The table below holds calculated values of maximum shift of a host atom, outward shift of the neighbours and defect formation energy for 9 oxygen vacancies in crystals that contain oxygen. All of them come from SevenNet-l3i5+D3(BJ) runs in SevenNet.

| crystal | crystal structure | defect | max. shift of a host atom (Å) | mean outward shift of neighbours (Å) | defect formation energy (eV) |
|---|---|---|---|---|---|
| Al2AsPO8 | P222 | O vacancy (next to 1 Al and 1 As), cell of 23 atoms | 1.556 | 0.629 | 0.4 |
| ZnH2O2 | – | O vacancy, sheet, cell of 34 atoms | 1.098 | -1.098 | 3.6 |
| SiO2 | Cm | O vacancy (site 8 of 14), cell of 35 atoms | 0.420 | -0.372 | 5.3 |
| Zn3CdSn2O8 | Imm2 | O vacancy (next to 1 Cd, 1 Sn and 2 Zn), cell of 27 atoms | 0.374 | -0.092 | 3.6 |
| GeO2 | P3_221 | O vacancy, cell of 26 atoms | 0.357 | -0.281 | 0.9 |
| AlGaO3 | C2/m | O vacancy (next to 1 Al and 3 Ga), cell of 29 atoms | 0.336 | -0.099 | 6.4 |
| ZrSiO4 | I4_1/a | O vacancy, cell of 23 atoms | 0.238 | -0.236 | 6.0 |
| Ta3NbO10 | P1 | O vacancy (site 1 of 10), cell of 27 atoms | 0.109 | 0.090 | 5.8 |
| BaZrO3 | cubic perovskite | O vacancy, cell of 39 atoms | 0.077 | 0.049 | 6.4 |

The table shows a tendency for the maximum shift of a host atom to decrease as the defect formation energy increases. Compare the O vacancy in SiO2 with the O vacancy in GeO2: the O vacancy in SiO2 has the higher defect formation energy (5.3 eV versus 0.9 eV) but the larger maximum shift of a host atom (0.420 Å versus 0.357 Å). All defects here are neutral. Their energies assume that atoms are exchanged with the pure elements.